### Surface energy, work function and band gap of films with (010) faces

We start with a table of 11 films with (010) faces. Its columns show the surface energy, work function and band gap, each calculated with GPAW at the PBEsol level.

| crystal | crystal structure | film | surface energy (J/m²) | work function (eV) | band gap (eV) |
|---|---|---|---|---|---|
| Ti3CN2(010) | C2/c | 4.5 Å | 3.648 | 3.88 | 0.00 |
| WMo3(010) | Cmmm | 11.1 Å | 3.200 | 4.62 | 0.00 |
| NbWSi4(010) | P2_1/m | 4.6 Å | 2.320 | 4.29 | 0.00 |
| VWSi3Ge(010) | Amm2 | 9.0 Å | 2.253 | 4.36 | 0.00 |
| NbW2SiGe5(010) | Cm | 9.3 Å | 2.052 | 4.35 | 0.00 |
| NiSi(010) | Pmmn | 16.3 Å | 1.908 | 4.90 | 0.00 |
| Ta3Nb2C5(010) | Immm | 8.9 Å | 1.773 | 3.66 | 0.00 |
| Al3Cu(010) | C2/m | 4.2 Å | 1.256 | 4.44 | 0.00 |
| PdSn(010) | Pnma | 7.8 Å | 1.242 | 4.48 | 0.00 |
| HfWO4(010) | Pmmm | 17.1 Å | 1.206 | 3.36 | 0.00 |
| VRuO4(010) | P2_1/c | 9.5 Å | 0.973 | 5.44 | 0.00 |

In this table, the work function and the surface energy show no clear relation to each other. The highest surface energy in this table is that of Ti3CN2(010), 3.648 J/m², while the lowest is that of VRuO4(010), 0.973 J/m².